The following table gives calculated defect formation energy and density of states near the Fermi level for 10 point defects in crystals that contain arsenic. The calculations used PBE and were carried out in SIESTA 5.4.2.

| crystal | crystal structure | defect | defect formation energy (eV) | DOS within 0.4 eV of the Fermi level (states/eV per atom) |
|---|---|---|---|---|
| Ga4SbAs2P | P3m1 | As-on-Ga antisite (next to 3 As and 1 P), cell of 32 atoms | 1.967 | 0.119 |
| Hg2AsI | R3m | I vacancy, cell of 27 atoms | 2.806 | 0.162 |
| Ga3Sb2As | P3m1 | Ga-on-Sb antisite (site 1 of 2), cell of 24 atoms | 0.932 | 0.197 |
| AlGeAsSe | P4/mmm | As-on-Ge antisite, cell of 32 atoms | 0.539 | 0.225 |
| CaAl2InAs | P3m1 | As-on-Ca antisite, cell of 30 atoms | 2.573 | 0.398 |
| Sr2Pd4SbAs2P | P4mm | As-on-Pd antisite (next to 2 As and 2 P), cell of 30 atoms | 1.868 | 0.413 |
| Nb4AsP3 | Cm | P vacancy (site 2 of 3), cell of 23 atoms | 4.314 | 0.455 |
| NiPdAs | P-62m | Pd vacancy, cell of 26 atoms | 0.485 | 0.574 |
| Na2Re2AsP | P4mm | Re-on-Na antisite (next to 4 As, 4 Na, 1 P and 4 Re), +3% biaxial strain in the (001) plane, cell of 24 atoms | 2.877 | 0.583 |
| NaCuAs | P6_3/mmc | Na vacancy, cell of 23 atoms | 2.358 | 0.622 |

Comparing the defect formation energy column with the density of states near the Fermi level column, we find no clear pattern between the two. Of the crystals listed, the Na vacancy in NaCuAs has the highest density of states near the Fermi level (0.622 states/eV per atom) and the As-on-Ga antisite in Ga4SbAs2P has the lowest density of states near the Fermi level (0.119 states/eV per atom).

We consider neutral defects only, and the energies assume atoms are exchanged with the pure elements.